Bulk modulus, density and shear modulus for a set of crystals of three elements

The table lists 8 crystals of three elements. For each one it gives the bulk modulus, density and shear modulus. All values were calculated with PET-OMAD-S in UPET.

\begin{tabular}{lrrrr}
\hline
crystal & structure & bulk modulus (GPa) & density (g/cm³) & shear modulus (GPa) \\
\hline
SrZn2N2 & P-3m1 & 120.3 & 6.217 & 82.28 \\
Sc4Se3S & Pm-3m & 92.6 & 4.894 & 44.65 \\
LaAuSb2 & P4/nmm & 68.6 & 9.520 & 29.98 \\
In6AsP5 & Cm & 63.0 & 4.915 & 30.73 \\
Ga2In3As5 & Cm & 56.6 & 5.496 & 28.08 \\
BaLi4N2 & I4\_1/amd & 51.5 & 3.135 & 23.05 \\
Hg3PbSe4 & P-43m & 44.8 & 7.503 & 5.24 \\
K4BrCl3 & Pm-3m & 17.3 & 2.244 & 9.26 \\
\hline
\end{tabular}

SrZn2N2 has the highest bulk modulus in the table, at 120.3 GPa. K4BrCl3 has the lowest, at 17.3 GPa. Crystals with a higher shear modulus mostly have a higher bulk modulus as well. The rule is not strict, though. In6AsP5 and LaAuSb2 go against the trend. The shear modulus is 30.73 GPa for In6AsP5 and 29.98 GPa for LaAuSb2. But the bulk modulus is 63.0 GPa for In6AsP5 and 68.6 GPa for LaAuSb2, so it is lower for In6AsP5.